Crystals of three elements, calculated electronic permittivity, Poisson's ratio and maximum zone-centre phonon frequency without LO shift

For 6 crystals of three elements, the electronic permittivity, Poisson's ratio and maximum zone-centre phonon frequency without LO shift were calculated with PBE+D3(BJ) in VASP and are given in the table.

```json
[
  {"crystal": "AlClO (Pmmn)", "electronic relative permittivity": 3.07, "Poisson's ratio": 0.21, "max. phonon at Γ, no LO shift (cm⁻¹)": 794.30},
  {"crystal": "CaZnCl4 (P2/m)", "electronic relative permittivity": 3.17, "Poisson's ratio": 0.29, "max. phonon at Γ, no LO shift (cm⁻¹)": 286.41},
  {"crystal": "Sr2I3Br (P3m1)", "electronic relative permittivity": 3.46, "Poisson's ratio": 0.29, "max. phonon at Γ, no LO shift (cm⁻¹)": 156.03},
  {"crystal": "Ca2I3Br (P3m1)", "electronic relative permittivity": 3.73, "Poisson's ratio": 0.27, "max. phonon at Γ, no LO shift (cm⁻¹)": 230.94},
  {"crystal": "ZnSnBr6 (R3)", "electronic relative permittivity": 4.46, "Poisson's ratio": 0.27, "max. phonon at Γ, no LO shift (cm⁻¹)": 216.30},
  {"crystal": "ZrNCl (Pmmn)", "electronic relative permittivity": 5.48, "Poisson's ratio": 0.20, "max. phonon at Γ, no LO shift (cm⁻¹)": 645.95}
]
```

Of all entries, AlClO has the highest maximum zone-centre phonon frequency without LO shift, at 794.30 cm⁻¹, and Sr2I3Br the lowest, at 156.03 cm⁻¹. Crystals with a higher maximum zone-centre phonon frequency without LO shift mostly have a lower Poisson's ratio. The tendency fails for CaZnCl4 and ZnSnBr6. Although CaZnCl4 has the higher maximum zone-centre phonon frequency without LO shift (286.41 cm⁻¹ against 216.30 cm⁻¹), its Poisson's ratio is higher (0.29 against 0.27).